## Volume per atom and estimated Vickers hardness of crystals that contain antimony from calculation

For 13 crystals that contain antimony, the following table gives the volume per atom and estimated Vickers hardness. These values come from calculations with PBE, carried out in GPAW.

| crystal | volume per atom (Å³) | estimated Vickers hardness (GPa) |
|---|---|---|
| GaB2SbAs2 (P3m1) | 18.7 | 9.67 |
| Al4SbAsP2 (Pmm2) | 23.6 | 5.98 |
| AlGaSbP (Pmm2) | 25.3 | 5.51 |
| Al2SbP (P-4m2) | 25.1 | 5.48 |
| Al2SbP (P3m1) | 25.2 | 5.26 |
| Al2SbAs (R3m) | 26.7 | 5.02 |
| Al2InSbAs2 (I-4m2) | 27.6 | 4.68 |
| AlInSbP (Pmm2) | 27.8 | 4.46 |
| AlGa2Sb3 (P3m1) | 30.0 | 4.34 |
| AlInSbP (P3m1) | 27.8 | 4.21 |
| Al2GaInSb4 (I-42m) | 31.4 | 4.03 |
| AlIn2SbAs2 (I-4m2) | 29.3 | 3.90 |
| AlGaInSb3 (Imm2) | 31.9 | 3.78 |

If we order the crystals by estimated Vickers hardness, we see that those with a higher estimated Vickers hardness mostly have a smaller volume per atom, though not in every case. AlGaSbP and Al2SbP (P-4m2) run against this tendency. AlGaSbP has the higher estimated Vickers hardness (5.51 GPa against 5.48 GPa), while its volume per atom of 25.3 Å³ is larger than the 25.1 Å³ of Al2SbP (P-4m2). The two ends of the table in estimated Vickers hardness are GaB2SbAs2, with 9.67 GPa, and AlGaInSb3, with 3.78 GPa, the former having the highest estimated Vickers hardness and the latter the lowest estimated Vickers hardness.